Here the calculated minimum direct gap, ionisation energy and electron affinity are shown for 7 sheets that contain antimony. The values come from HSE06@PBE calculations carried out in GPAW. The crystal structures used here were relaxed beforehand with PBE+D3(BJ).

| crystal | form | minimum direct gap (eV) | ionisation energy (eV) | electron affinity (eV) |
|---|---|---|---|---|
| HgSbS3 | single layer | 2.190 | 6.8 | 4.67 |
| InBi2SbTe3Se3 | 2 layers | 0.953 | 5.4 | 4.64 |
| Sb2SeSI2 | 2 layers | 2.155 | 6.5 | 4.37 |
| BiSbSe2I2 | single layer | 2.215 | 6.4 | 4.28 |
| Sb2Se3 | 4 layers | 1.310 | 5.3 | 4.05 |
| Sb2Te3 | single layer | 1.207 | 5.0 | 3.83 |
| BiSbI6 | 3 layers | 2.788 | 6.5 | 3.72 |

As a general tendency, the ionisation energy and the minimum direct gap rise together: crystals whose ionisation energy is higher usually have a larger minimum direct gap. This does not hold for HgSbS3 and BiSbI6. Although HgSbS3 has the higher ionisation energy of the two (6.8 eV against 6.5 eV), its minimum direct gap is smaller, at 2.190 eV against 2.788 eV. Among the crystals, 3 contain iodine. Their mean minimum direct gap is 2.386 eV, compared with 1.415 eV for the remaining ones. The minimum direct gap ranges from 0.953 eV for InBi2SbTe3Se3 to 2.788 eV for BiSbI6.